Using VASP 6.6.1 at the PBE level, we calculated the minimum direct gaps of 16 crystals of space group P4mm. The values are listed below. Unlike the other columns, the mean atomic mass was not calculated. It is fixed by the formula of each crystal.

| crystal | minimum direct gap (eV) | mean atomic mass (u) |
|---|---|---|
| Y3Sc2GaN6 | 0.254 | 43 |
| KNaMg2As2 | 0.896 | 43 |
| ScAlIn2N4 | 0.758 | 45 |
| K2TaNbO6 | 2.399 | 45 |
| HfTi2Sn3O9 | 1.986 | 52 |
| KLa2TaO6 | 2.242 | 59 |
| KYTaBiO6 | 2.235 | 61 |
| NaBiO2 | 1.511 | 66 |
| RbNaICl | 3.818 | 68 |
| Ba4ZrHf3S2O10 | 2.306 | 70 |
| ZrPbSeO2 | 2.312 | 82 |
| Rb2Mg2BiSb | 0.707 | 92 |
| LiBiSe2 | 0.338 | 93 |
| CsTlHBr | 1.819 | 105 |
| ZrPbSe3 | 1.225 | 107 |
| Pb2SeS | 0.419 | 131 |

Of the crystals in the table, RbNaICl has the largest minimum direct gap (3.818 eV) and Y3Sc2GaN6 the smallest minimum direct gap (0.254 eV). The mean atomic mass and the minimum direct gap do not appear to be related in any clear way for these crystals.